Table of density and band gap for crystals of three elements

Using VASP and LAK, we calculated the density and band gap for 13 crystals of three elements, and the table shows the results.

```
crystal          structure  density (g/cm³)  band gap (eV)
EuAl2In2              Imm2              5.7           0.00
Cd2TeSe               P3m1              5.3           0.74
CsCaH3    cubic perovskite              3.0           3.80
NaTaO3                 R3c              7.0           3.90
Sr2PdO3               Immm              5.8           0.69
ScTaO4               P-4m2              7.4           3.21
PbAs2O6              P-31m              6.4           3.21
ZnPb2O3               C2/m              7.1           2.01
Ti2CdN2               P4mm              4.5           0.00
AlNi5As             P4/mmm              7.6           0.00
NbAlCo2            Heusler              7.2           0.00
LuFe2Si2            I4/mmm              7.9           0.00
CaAl2Ge2             P-3m1              3.6           0.00
```

Whatever the band gap, the density seems to go its own way in this table. Of all the crystals here, LuFe2Si2 has the highest density (7.9 g/cm³) and CsCaH3 the lowest (3.0 g/cm³).